Calculated maximum atomic spin moment and maximum atomic orbital moment of crystals that contain titanium

This table gives the maximum atomic spin moment and maximum atomic orbital moment of 9 crystals that contain titanium. The values come from PBEsol+SOC calculations run in VASP. Atomic positions and cells were relaxed beforehand with r2SCAN. Unlike the other columns, the mean atomic mass is fixed by the formula.

```
crystal               max. spin moment of an atom (μB)  max. orbital moment of an atom (μB)  mean atomic mass (u)
TiCrN2 (P4/mmm)                                   2.42                                0.036                    32
Ti2CrSiC4 (P3m1)                                  1.87                                0.020                    28
Ti4Al3CoCu8 (P4/mmm)                              1.31                                0.106                    52
TiAg3 (P6_3/mmc)                                  0.76                                0.008                    93
Ti3VN4 (Pm-3m)                                    0.64                                0.014                    31
TiNbCo4 (Pmma)                                    0.59                                0.040                    63
NaTi2O4 (Pnma)                                    0.43                                0.009                    26
TiNbCo4 (F-43m)                                   0.40                                0.025                    63
Ti3WO8 (Immm)                                     0.38                                0.084                    38
```

In this table, the mean atomic mass does not follow the maximum atomic spin moment in any clear way. The largest maximum atomic spin moment in the table belongs to TiCrN2, at 2.42 μB. The smallest belongs to Ti3WO8, at 0.38 μB.